## Calculated formation energy, effective electron mass and mean nearest-neighbour distance of crystals of space group P2_1/m

Below are 14 crystals of space group P2_1/m. Their formation energy, effective electron mass and mean nearest-neighbour distance come from PBEsol calculations run in VASP. The mean atomic mass needs no calculation of the crystal. It is fixed by the chemical formula.

| crystal | formation energy (eV/atom) | electron mass (mₑ) | mean atomic mass (u) | mean nearest-neighbour distance (Å) |
|---|---|---|---|---|
| Ba2HI2F | -2.21 | 0.599 | 91.41 | 2.938 |
| Cs2HfS3 | -1.47 | 0.710 | 90.08 | 2.757 |
| Ba2BrClF2 | -3.28 | 0.528 | 71.34 | 2.828 |
| HfSn2N4 | -0.42 | 0.291 | 67.42 | 2.038 |
| SrSn2O3 | -1.79 | 0.615 | 62.17 | 2.145 |
| Rb2AgSbO4 | -1.25 | 0.438 | 58.07 | 2.152 |
| HfGe2N4 | -0.63 | 0.385 | 54.25 | 1.875 |
| TaNbO5 | -2.83 | 0.563 | 50.55 | 1.889 |
| MgSnO2 | -1.89 | 0.643 | 43.75 | 2.035 |
| TiSnO3 | -2.40 | 3.558 | 42.91 | 1.897 |
| LaAlO3 | -3.34 | 0.550 | 42.78 | 1.910 |
| K2SiSnCO7 | -2.06 | 0.667 | 29.08 | 1.704 |
| NaClO3 | -0.77 | 2.407 | 21.29 | 1.689 |
| NaLi2F3 | -2.85 | 0.738 | 15.64 | 2.021 |

No crystal here has a mean nearest-neighbour distance above that of Ba2HI2F, which is 2.938 Å, and none has one below that of NaClO3, which is 1.689 Å. In most cases a crystal whose mean nearest-neighbour distance is larger than another's also has a mean atomic mass that is higher.

NaLi2F3 and HfGe2N4 go the other way. Although the mean nearest-neighbour distance of NaLi2F3 is larger (2.021 Å versus 1.875 Å), its mean atomic mass of 15.64 u is lower than the 54.25 u found for HfGe2N4. The mean nearest-neighbour distance is almost equal for HfSn2N4 (2.038 Å) and NaLi2F3 (2.021 Å), but the mean atomic mass is 67.42 u for the first and 15.64 u for the second.